**Screening films that contain scandium by density of states near the Fermi level, surface energy and work function**

For each of 17 films that contain scandium, we calculated the density of states near the Fermi level, surface energy and work function with PBEsol, using VASP.

```
crystal          crystal structure    film  DOS within 0.2 eV of the Fermi level (states/eV per atom)  surface energy (J/m²)  work function (eV)
ScH2(110)                 fluorite   8.4 Å                                                      0.279                   1.44                2.25
NaLi6Sc(10-10)                R-3m   7.2 Å                                                      0.867                   0.47                2.78
ScGe(010)                     Cmcm  10.0 Å                                                      0.550                   1.14                2.85
ScN(110)                 rock salt  11.1 Å                                                      0.076                   2.97                3.18
Sc2Ni2Sn(100)               P4/mbm  10.5 Å                                                      0.564                   1.60                3.27
YSc4N5(110)                 I4/mmm   9.1 Å                                                      0.018                   1.15                3.32
ScNbC2(11-20)                 R-3m   9.5 Å                                                      0.296                   3.18                3.52
ScAg(110)                CsCl type   7.2 Å                                                      1.207                   1.31                3.59
LuSc2N3(10-10)               P-3m1   8.4 Å                                                      0.292                   3.40                3.67
ScAl(110)                CsCl type  21.3 Å                                                      0.514                   1.45                3.74
ScTaAl2(100)                Pmn2_1   3.8 Å                                                      1.142                   1.80                3.88
ScHf2C3(10-10)               P-3m1   5.7 Å                                                      0.768                   3.92                3.88
ScCd(110)                CsCl type   7.4 Å                                                      1.269                   1.27                3.99
ScAu2(100)                  I4/mmm   8.8 Å                                                      0.541                   1.79                4.02
ScBi(001)                rock salt  18.0 Å                                                      0.200                   0.57                4.22
ScP(11-20)                P6_3/mmc   7.4 Å                                                      0.104                   1.50                4.22
ScCu2IN2(11-20)              P-6m2   6.5 Å                                                      0.633                   0.59                4.53
```

Across the table, the density of states near the Fermi level does not follow the work function in any obvious way. ScCd(110) has the highest density of states near the Fermi level in the set, at 1.269 states/eV per atom, while the lowest density of states near the Fermi level belongs to YSc4N5(110), at 0.018 states/eV per atom. With almost equal work function, 3.52 eV for ScNbC2(11-20) and 3.59 eV for ScAg(110), the two crystals still differ clearly in density of states near the Fermi level: 0.296 states/eV per atom and 1.207 states/eV per atom.